# Calculation of ionisation energy and electron affinity for films with (10-10) faces

The table lists the ionisation energy and electron affinity of 7 films with (10-10) faces, as calculated at the PBE+D3(BJ) level with VASP 6.6.1. Prior to these calculations, the structures were relaxed with PBEsol.

```
crystal,crystal structure,film,ionisation energy (eV),electron affinity (eV)
SiC(10-10),P6_3mc,"10.7 Å, H-capped",5.00,2.434
ZnTe(10-10),wurtzite,14.8 Å,5.10,3.471
InAs(10-10),wurtzite,3.7 Å,5.01,3.622
CdPbS2(10-10),R-3m,4.6 Å,5.16,3.733
CdTe(10-10),P3_121,13.1 Å,4.52,3.901
Mg2ZnO3(10-10),P-3m1,7.8 Å,3.98,3.946
AlInO3(10-10),P6_3/mmc,8.5 Å,5.72,4.291
```

Among the crystals listed, the ionisation energy is highest for AlInO3(10-10), at 5.72 eV, and lowest for Mg2ZnO3(10-10), at 3.98 eV. The electron affinity and the ionisation energy appear to be unrelated within this set.